Calculations with Quantum ESPRESSO at the PBEsol level supply the density and band gap of the 9 crystals that contain sulfur assembled in the table.

| crystal | structure | density (g/cm³) | band gap (eV) |
|---|---|---|---|
| Ba2C2S2IN2Cl | Pm | 3.71 | 3.9 |
| SiGeSO3 | P1 | 2.92 | 3.5 |
| La2MgS4 | spinel | 3.72 | 1.5 |
| Cd4Se3S | P-43m | 5.46 | 0.5 |
| Mg2HgTeSeS | Pm | 4.85 | 0.5 |
| LaS | NiAs type | 5.67 | 0.0 |
| LiVSO | R3m | 4.00 | 0.0 |
| WS2O | P4/mmm | 5.32 | 0.0 |
| CaMo6S8 | R-3 | 5.42 | 0.0 |

On the whole, the band gap and the density move in opposite directions: where the band gap is larger, the density is usually lower. One pair that goes against it is Cd4Se3S and LiVSO. Although Cd4Se3S has the larger band gap, 0.5 eV compared with 0.0 eV, its density of 5.46 g/cm³ is higher than the 4.00 g/cm³ of LiVSO. SiGeSO3 has the lowest density in the table, 2.92 g/cm³, whereas that of LaS, 5.67 g/cm³, is the highest.